We ran SevenNet-l3i5 calculations in SevenNet for 15 point defects in crystals that contain iridium, and the table shows the resulting change in volume per atom, distance to the site's neighbours and substitution energy.

```
crystal,crystal structure,defect,change in volume (%),mean distance to neighbours (Å),substitution energy (eV)
TiIrO4,Pmmm,"P-doped, cell of 24 atoms",4.593,2.196,5.06
Ba2IrO4,I4/mmm,"Se-doped, cell of 35 atoms",3.823,2.462,2.50
IrO2,Pa-3,"P-doped, cell of 24 atoms",3.141,2.045,1.94
PtIrSi2,Pmn2_1,"Bi-doped, cell of 32 atoms",3.085,2.846,2.13
IrRuO4,Cmmm,"Cl-doped, −1.5% biaxial strain in the (100) plane, cell of 24 atoms",1.573,2.171,1.78
TiNbIr2O8,Cmmm,"N-doped, cell of 24 atoms",1.079,2.018,2.71
CrIr3,Cu3Au type,"W-doped, cell of 32 atoms",0.819,2.744,0.45
Al6Ni2IrRu3,P4mm,"Cu-doped, cell of 24 atoms",0.697,2.608,0.77
IrMo3,Pm-3n,"Ru-doped, cell of 32 atoms",0.349,2.829,0.44
CaIrO3,Cmcm,"N-doped, cell of 30 atoms",0.139,1.912,2.95
TaAl4Ir5,P4/mmm,"Nb-doped, cell of 40 atoms",-0.015,2.865,0.16
VIr3,Cu3Au type,"Ru-doped, cell of 32 atoms",-0.077,2.708,0.32
PtIr7,Cmmm,"Pd-doped, cell of 32 atoms",-0.131,2.751,0.16
Co3IrSi3Ge,R3,"Ru-doped, cell of 32 atoms",-0.297,2.627,0.08
Al2CuIr,P6_3mc,"Co-doped, cell of 32 atoms",-1.334,2.564,0.84
```

Crystals with a higher substitution energy tend to have a larger change in volume per atom as well, though not in every case. An example that goes the other way: the substitution energy of N-doped CaIrO3 (2.95 eV) is higher than that of Cl-doped IrRuO4 (1.78 eV), and still N-doped CaIrO3 has a smaller change in volume per atom, 0.139 % compared with 1.573 %. Of all entries, Co-doped Al2CuIr has the smallest change in volume per atom and P-doped TiIrO4 the largest, at −1.334 % and 4.593 % respectively. Defect energies are given for neutral defects, with atoms exchanged with the pure elements.